## Calculated mean nearest-neighbour distance, shear modulus and bulk modulus for crystals of space group Cm that contain nitrogen

Below are the mean nearest-neighbour distance, shear modulus and bulk modulus of 11 crystals of space group Cm that contain nitrogen, all computed with MACE-MPA-0 using MACE 0.3.16.

| crystal | mean nearest-neighbour distance (Å) | shear modulus (GPa) | bulk modulus (GPa) |
|---|---|---|---|
| Ti4SN4O | 1.9230 | 21.8 | 53.03 |
| Al2Ga4SbPN4 | 2.0014 | 29.2 | 62.25 |
| Al5GaP3N3 | 2.0699 | 43.3 | 108.88 |
| Zr3Hf3N4O6 | 2.0938 | 75.9 | 176.43 |
| TiNbMo2N4 | 2.0946 | 84.9 | 286.14 |
| ScAlGa4N6 | 1.9502 | 85.0 | 155.68 |
| ScAl4Ga3N8 | 1.9240 | 93.2 | 166.26 |
| B5AsP2N2 | 1.7507 | 107.3 | 186.89 |
| NbVN2 | 2.1137 | 125.8 | 315.67 |
| B4PN3 | 1.6341 | 134.6 | 241.99 |
| HfTi3VN5 | 2.0939 | 136.3 | 243.94 |

In most cases, a crystal with a higher bulk modulus also has a higher shear modulus. One exception is TiNbMo2N4 compared with B5AsP2N2: a higher bulk modulus (286.14 GPa against 186.89 GPa), but a lower shear modulus (84.9 GPa against 107.3 GPa). The highest shear modulus belongs to HfTi3VN5 at 136.3 GPa, the lowest shear modulus to Ti4SN4O at 21.8 GPa. Calculations of this kind do not show whether all of these crystals can be made, and some exist only on paper.